The table below lists the density and formation energy of 16 crystals of space group P2_1/c, as calculated with SevenNet-0 in SevenNet.

| crystal | density (g/cm³) | formation energy (eV/atom) |
|---|---|---|
| ZnGeN2 | 5.601 | -0.173 |
| MgCoTe4 | 6.620 | -0.348 |
| Al9Co2 | 3.620 | -0.357 |
| MgNiTe4 | 6.457 | -0.359 |
| MgGeN2 | 4.103 | -0.561 |
| TaSN | 9.302 | -0.882 |
| LuScAl2Se6 | 5.242 | -1.174 |
| Mg3N2O8 | 2.634 | -1.256 |
| BiSbO4 | 7.143 | -1.327 |
| CuF2 | 4.690 | -1.469 |
| Zn2SiSnO6 | 6.237 | -1.762 |
| Rb2SrCaBr6 | 3.383 | -2.095 |
| Li3CuF6 | 3.284 | -2.293 |
| ScAl2InO6 | 4.582 | -2.644 |
| SrLa2SnO6 | 5.998 | -2.735 |
| HfO2 | 10.017 | -3.594 |

Within this table, the formation energy showed no consistent dependence on the density. The density ranged from 2.634 g/cm³ for Mg3N2O8 to 10.017 g/cm³ for HfO2.